Films with (110) faces: band gap, ionisation energy and electron affinity

All 8 films with (110) faces in the table were run with r2SCAN+D3(BJ)-ATM in the unnamed plane-wave code, and the columns give band gap, ionisation energy and electron affinity.

| crystal | crystal structure | film | band gap (eV) | ionisation energy (eV) | electron affinity (eV) |
|---|---|---|---|---|---|
| Mg3Zn2O5(110) | I4/mmm | 4.2 Å | 2.7 | 5.14 | 2.4 |
| C(110) | diamond | 8.8 Å, H-capped | 2.5 | 3.12 | 0.6 |
| BSbO4(110) | I4_1/amd | 4.4 Å | 2.1 | 8.40 | 6.3 |
| GeO2(110) | rutile | 9.4 Å | 2.1 | 8.00 | 5.9 |
| Rb2Se(110) | antifluorite | 17.2 Å | 2.0 | 3.48 | 1.5 |
| Cs2PtBr6(110) | Fm-3m | 15.0 Å | 1.5 | 6.63 | 5.1 |
| CdGeAs2(110) | I-42d | 4.2 Å | 1.2 | 5.55 | 4.4 |
| ScInN2(110) | P4/mmm | 6.9 Å | 0.1 | 3.81 | 3.7 |

By and large, the electron affinity is larger for crystals whose ionisation energy is higher. An exception shows up with Mg3Zn2O5(110), whose ionisation energy of 5.14 eV is higher than that of ScInN2(110) (3.81 eV). Its electron affinity, 2.4 eV, is nonetheless smaller than the 3.7 eV of ScInN2(110). If you take the 3 crystals that contain oxygen, their electron affinity averages 4.9 eV, while the rest come to 3.1 eV. The largest electron affinity in the table belongs to BSbO4(110) at 6.3 eV, and the smallest to C(110) at 0.6 eV.